Here we collect 6 crystals with the fluorite structure that contain hydrogen and their elastic constant C12 and lattice parameter a. Every value was calculated with PET-OMat-S, using UPET.

```
crystal	C12 (GPa)	a (Å)
LaH2	50.15	5.653
LuH2	64.44	5.015
ScH2	74.33	4.782
NbH2	153.17	4.579
VH2	126.96	4.213
CrH2	137.73	4.134
```

There is a rough trend that the lattice parameter a is smaller where the elastic constant C12 is higher. The trend breaks for NbH2 and VH2. NbH2 has an elastic constant C12 of 153.17 GPa and VH2 one of 126.96 GPa, yet the lattice parameter a is 4.579 Å for NbH2 and 4.213 Å for VH2, so larger for NbH2.